**Calculated density of states near the Fermi level and mean nearest-neighbour distance for crystals that contain lanthanum**

Table lists 14 crystals that contain lanthanum with density of states near the Fermi level and mean nearest-neighbour distance, calculated with r2SCAN+D3(BJ) in VASP 6.6.1.

\begin{tabular}{lrr}
\hline
crystal & DOS within 0.2 eV of the Fermi level (states/eV per atom) & mean nearest-neighbour distance (Å) \\
\hline
LaCl (R-3m) & 1.616 & 2.910 \\
La3Pb (Cu3Au type) & 1.385 & 3.563 \\
La3Tl (Cu3Au type) & 1.381 & 3.555 \\
La3In (Cu3Au type) & 1.371 & 3.561 \\
La3Sn (Cu3Au type) & 1.352 & 3.538 \\
La3Al (Cu3Au type) & 1.289 & 3.497 \\
LaPb3 (Cu3Au type) & 0.630 & 3.470 \\
LaS (rock salt) & 0.534 & 2.927 \\
LaIn3 (Cu3Au type) & 0.501 & 3.349 \\
LaO (rock salt) & 0.484 & 2.562 \\
LaI2 (I4/mmm) & 0.375 & 3.365 \\
La2Cu2SnPb (P-6m2) & 0.257 & 2.880 \\
CsLaPb2O6 (P4/mmm) & 0.223 & 2.299 \\
LaAlSe3 (cubic perovskite) & 0.145 & 2.647 \\
\hline
\end{tabular}

Of all entries, LaCl has the highest density of states near the Fermi level and LaAlSe3 the lowest (1.616 states/eV per atom and 0.145 states/eV per atom). Crystals with a higher density of states near the Fermi level mostly have a larger mean nearest-neighbour distance as well. LaCl and La3Al go against the trend. Density of states near the Fermi level: 1.616 states/eV per atom and 1.289 states/eV per atom. Mean nearest-neighbour distance: 2.910 Å and 3.497 Å, so the mean nearest-neighbour distance of LaCl is smaller.